### Calculated volume per atom and density of crystals of space group P3m1

Here we consider 12 crystals of space group P3m1 and report their volume per atom and density, which were calculated at the revPBE+D3(BJ) level with CP2K. The mean atomic mass listed in the table follows from the formula alone and was not computed.

| crystal | volume per atom (Å³) | mean atomic mass (u) | density (g/cm³) |
|---|---|---|---|
| AlIn2Sb3 | 32.451 | 104 | 5.3 |
| ZnCd3Hg2Se5S | 27.102 | 103 | 6.3 |
| In2AsP | 26.830 | 84 | 5.2 |
| Ge11Sn5 | 26.358 | 87 | 5.5 |
| AuBiS2 | 25.264 | 118 | 7.7 |
| Al3In3As4N2 | 20.703 | 63 | 5.0 |
| Al2InP2N | 18.054 | 41 | 3.8 |
| LiBSe2 | 17.286 | 44 | 4.2 |
| Hg2SnPbO5 | 15.876 | 90 | 9.4 |
| ZnSnN2 | 13.705 | 53 | 6.4 |
| ZnGeN2 | 11.632 | 42 | 5.9 |
| ZnSiN2 | 10.354 | 30 | 4.9 |

A larger volume per atom generally goes along with a higher mean atomic mass in this set. Not every pair follows this pattern. Although Al3In3As4N2 has a larger volume per atom than Hg2SnPbO5, 20.703 Å³ versus 15.876 Å³, its mean atomic mass of 63 u is lower than that of Hg2SnPbO5, which is 90 u.

If we separate the 5 crystals that contain nitrogen from the rest, their mean volume per atom is 14.890 Å³, against 24.452 Å³ for the others. In the sequence ZnSiN2 10.354 Å³, ZnGeN2 11.632 Å³, ZnSnN2 13.705 Å³, where only one element changes down a group, each step brings an increase in volume per atom. The largest volume per atom in the table belongs to AlIn2Sb3 (32.451 Å³), and the smallest to ZnSiN2 (10.354 Å³).